**Crystals of three elements compared by densities of states near the Fermi level**

The rows hold 9 crystals of three elements. Their densities of states near the Fermi level are calculated values, obtained with WC in FLEUR MaX-R8.1. All crystal structures had been relaxed with PBE before these calculations. Mean atomic mass comes from the formula alone, not from the calculations.

```
crystal	mean atomic mass (u)	DOS within 0.2 eV of the Fermi level (states/eV per atom)
NiRuBi2 (P-3m1)	144.43	0.72
Ti2AlCu (Pmmm)	46.57	1.02
TiVO4 (Cmmm)	27.13	0.48
TiTaRu4 (F-43m)	105.52	1.27
NiPdBi2 (P-3m1)	145.77	0.61
FeCoB2 (I-4m2)	34.10	0.53
InAuTe2 (R3m)	141.75	0.24
Ti2CS (P6_3/mmc)	34.95	0.27
Hg2TeS (P4/mmm)	140.21	0.52
```

In this table the density of states near the Fermi level neither rises nor falls with the mean atomic mass in any clear way. At the top for density of states near the Fermi level stands TiTaRu4, with 1.27 states/eV per atom. At the bottom stands InAuTe2, with 0.24 states/eV per atom. The mean atomic mass of NiRuBi2 is 144.43 u, that of InAuTe2 is 141.75 u, nearly the same. The density of states near the Fermi level is 0.72 states/eV per atom for NiRuBi2 but 0.24 states/eV per atom for InAuTe2.